We report outward shift of the neighbours and gap between filled and empty levels of 15 sulfur vacancies in crystals that contain sulfur, all computed with rVV10 using the unnamed code.

| crystal | crystal structure | defect | mean outward shift of neighbours (Å) | gap between filled and empty levels (eV) |
|---|---|---|---|---|
| SnPS3 | Pc | S vacancy (site 3 of 6), cell of 39 atoms | -0.228 | 1.72 |
| GeS2 | Ibam | S vacancy, −2.4% biaxial strain in the (001) plane, cell of 35 atoms | -0.112 | 0.98 |
| ZrSnS4 | P2/m | S vacancy (next to 2 Sn and 1 Zr), cell of 23 atoms | 0.160 | 0.51 |
| GeSnSeS | Pm | S vacancy (next to 2 Ge and 1 Sn), cell of 31 atoms | -0.078 | 0.44 |
| Hf2SnSe3S3 | P3m1 | S vacancy (site 2 of 3), cell of 62 atoms | 0.077 | 0.26 |
| MnSbS3 | R-3 | S vacancy, cell of 29 atoms | -0.058 | 0.22 |
| WMo3S8 | Imm2 | S vacancy (site 2 of 4), cell of 23 atoms | -0.027 | 0.20 |
| Mo2Te2SeS | Cm | S vacancy (site 2 of 2), cell of 23 atoms | -0.044 | 0.15 |
| Pt3SnSe4S4 | P2/m | S vacancy (site 2 of 2), cell of 23 atoms | 0.040 | 0.05 |
| CoC2S2N2 | C2/m | S vacancy, cell of 27 atoms | 0.002 | 0.00 |
| MoTeS | P3m1 | S vacancy (site 3 of 4), cell of 35 atoms | 0.350 | 0.00 |
| Mo2TeS3 | P3m1 | S vacancy (site 1 of 3), cell of 23 atoms | -0.031 | 0.00 |
| SiSnS4 | P-4m2 | S vacancy (next to 2 Sn), cell of 23 atoms | -0.239 | 0.00 |
| NiPS3 | C2/m | S vacancy (site 1 of 2), cell of 29 atoms | -0.188 | 0.00 |
| ZrHf3S8 | P-3m1 | S vacancy (site 3 of 4), cell of 35 atoms | 0.325 | 0.00 |

Across the table, the outward shift of the neighbours gives little indication of the gap between filled and empty levels.